In the following table, 20 crystals that contain europium are compared by their maximum atomic spin moment and density. These values come from calculations with PBEsol in the unnamed code.

| crystal | structure | max. spin moment of an atom (μB) | density (g/cm³) |
|---|---|---|---|
| Ca2Eu2As2O | Cmm2 | 6.8 | 5.609 |
| EuO | rock salt | 6.5 | 9.102 |
| EuIn2As2 | P6_3/mmc | 6.8 | 6.567 |
| EuZn2As2 | P-3m1 | 6.7 | 6.914 |
| Eu4As2O | I4/mmm | 6.8 | 7.588 |
| La3Eu3Ga2O10 | Fmm2 | 6.5 | 7.689 |
| EuAl3Pt | I4mm | 6.7 | 7.249 |
| EuCd2As2 | P-3m1 | 6.8 | 7.304 |
| EuBi3 | P4/mmm | 6.8 | 10.847 |
| EuSn3 | Cu3Au type | 6.7 | 8.215 |
| EuZrC4 | C2/m | 6.4 | 6.310 |
| EuFe2As2 | I4/mmm | 6.7 | 8.576 |
| KEuZn5Pd5 | Cmm2 | 6.7 | 8.250 |
| Eu3Zn6As5P | P31m | 6.7 | 6.790 |
| EuGa3Pt | I4mm | 6.7 | 9.595 |
| Eu2HgTe2Se | I4/mmm | 6.7 | 7.678 |
| KEuHfMoO6 | F-43m | 6.7 | 7.259 |
| EuIn2Bi2 | P-3m1 | 6.9 | 8.367 |
| EuAlGe | P-6m2 | 6.7 | 6.271 |
| EuAl2GaPt | I4mm | 6.6 | 8.143 |

In this table, there is no clear relation between the density and the maximum atomic spin moment. EuBi3 has the highest density in the table (10.847 g/cm³), while the lowest density belongs to Ca2Eu2As2O (5.609 g/cm³).